The defect formation energy, outward shift of the neighbours and maximum shift of a host atom listed here for 9 carbon vacancies are calculated values. We obtained them with PET-OMat-S in UPET 0.3.1.

| crystal | crystal structure | defect | defect formation energy (eV) | mean outward shift of neighbours (Å) | max. shift of a host atom (Å) |
|---|---|---|---|---|---|
| Ti4C3 | C2/m | C vacancy (5-fold site), +3% biaxial strain in the (10-10) plane, cell of 27 atoms | 0.874 | 0.018 | 0.28 |
| TaWSi2C4 | P3m1 | C vacancy (next to 3 Ta and 1 W), cell of 31 atoms | 0.253 | −0.214 | 0.24 |
| TaC | P6_3mc | C vacancy (site 2 of 2), cell of 31 atoms | 0.933 | −0.169 | 0.19 |
| Si2PbC3 | P6_3mc | C vacancy (next to 4 Si), cell of 35 atoms | 2.895 | 0.082 | 0.16 |
| TiSi5C6 | P3m1 | C vacancy (site 1 of 6), cell of 47 atoms | 1.696 | 0.006 | 0.16 |
| Ta4GeC3 | P-43m | C vacancy, cell of 63 atoms | 1.721 | −0.137 | 0.14 |
| Nb2C | Pnma | C vacancy, cell of 23 atoms | 2.528 | 0.032 | 0.09 |
| GeC | wurtzite | C vacancy, cell of 47 atoms | 2.744 | 0.013 | 0.07 |
| Si7C | P-43m | C vacancy, cell of 31 atoms | 3.203 | 0.004 | 0.04 |

The largest maximum shift of a host atom here is that of the C vacancy in Ti4C3, 0.28 Å, and the smallest is that of the C vacancy in Si7C, 0.04 Å. As a rule, the maximum shift of a host atom is smaller where the defect formation energy is higher. This is a tendency, not a strict law. The C vacancy in Si2PbC3 and the C vacancy in Nb2C are an example where the tendency fails: the defect formation energy of the C vacancy in Si2PbC3 is higher (2.895 eV against 2.528 eV), and still its maximum shift of a host atom, 0.16 Å, is larger than the 0.09 Å found for the C vacancy in Nb2C. Keep in mind that the defects are neutral and that their energies refer to exchange of atoms with the pure elements.